Calculated maximum gap near the Fermi level and maximum atomic spin moment for 7 point defects in crystals that contain strontium follow. Method: WC, program: SIESTA. These calculations start from structures relaxed with r2SCAN.

```
crystal     crystal structure                               defect  max. gap near the Fermi level (eV)  max. spin moment of an atom (μB)
Sr2MnO4                I4/mmm  Mn-on-Sr antisite, cell of 28 atoms                               0.220                               4.5
SrTiO3       cubic perovskite           Mn-doped, cell of 40 atoms                               1.420                               2.5
SrSnO3                   Imma            V-doped, cell of 30 atoms                               1.845                               0.9
Ba3SrTa2O9             P6_3/m            N-doped, cell of 30 atoms                               2.394                               0.7
SrBi2O6                 P-31m  Sr-on-Bi antisite, cell of 27 atoms                               1.054                               0.4
Sr2SnO4                  Cmce           Ga-doped, cell of 28 atoms                               2.893                               0.2
SrWO4                  I4_1/a            K-doped, cell of 24 atoms                               4.428                               0.1
```

The largest maximum atomic spin moment in the table belongs to the Mn-on-Sr antisite in Sr2MnO4 (4.5 μB), the smallest to K-doped SrWO4 (0.1 μB). Crystals with a larger maximum atomic spin moment mostly have a smaller maximum gap near the Fermi level. An exception: V-doped SrSnO3 has a larger maximum atomic spin moment than the Sr-on-Bi antisite in SrBi2O6 (0.9 μB, 0.4 μB), while its maximum gap near the Fermi level of 1.845 eV is larger than the 1.054 eV of the Sr-on-Bi antisite in SrBi2O6.